# Calculated minimum direct gap and ionisation energy of films that contain gallium

The minimum direct gap and ionisation energy of 15 films that contain gallium were computed at the LDA level with GPAW 26.7.0. The table below gives the results. The crystal structures had been relaxed with r2SCAN before these calculations.

| crystal | crystal structure | film | minimum direct gap (eV) | ionisation energy (eV) |
|---|---|---|---|---|
| Ga2O3(0001) | R-3c | 6.7 Å | 3.1 | 7.29 |
| AgGaS2(110) | I-42d | 6.1 Å | 2.0 | 6.18 |
| Ga3AlN4(010) | Cm | 7.9 Å | 1.9 | 6.04 |
| GaTlSe2(100) | I4/mcm | 4.0 Å | 0.8 | 5.82 |
| Ga2Te5(100) | I4/m | 11.8 Å | 1.1 | 5.61 |
| GaAs(001) | Pa-3 | 3.5 Å | 1.9 | 5.55 |
| GaBN2(11-20) | P3m1 | 4.3 Å | 1.5 | 5.49 |
| GaAlAs2(11-20) | P3m1 | 8.0 Å | 1.7 | 5.46 |
| Ga2InSbAs2(11-20) | P3m1 | 4.3 Å | 1.5 | 5.33 |
| Ga3AlAs4(11-20) | P3m1 | 10.0 Å | 1.3 | 5.31 |
| AlGa2As3(100) | Imm2 | 10.0 Å | 1.2 | 5.27 |
| Li3AlGa2Se3S3(010) | Cm | 5.5 Å | 1.5 | 5.25 |
| AlGa4As5(11-20) | R3m | 6.0 Å | 0.5 | 5.25 |
| AlGaSbAs(11-20) | R3m | 8.3 Å | 1.1 | 4.99 |
| SrAl2GaAs(11-20) | P3m1 | 4.2 Å | 0.7 | 4.09 |

The largest minimum direct gap in the table belonged to Ga2O3(0001) (3.1 eV), the smallest to AlGa4As5(11-20) (0.5 eV). Where the minimum direct gap was larger, the ionisation energy was usually higher too. Li3AlGa2Se3S3(010) and GaTlSe2(100) went against this tendency. Li3AlGa2Se3S3(010) had the larger minimum direct gap (1.5 eV against 0.8 eV), yet its ionisation energy (5.25 eV) was lower than that of GaTlSe2(100) (5.82 eV). A further departure was recorded for Ga2InSbAs2(11-20) relative to Ga2Te5(100). Its minimum direct gap was larger (1.5 eV against 1.1 eV), and its ionisation energy was nevertheless lower (5.33 eV against 5.61 eV).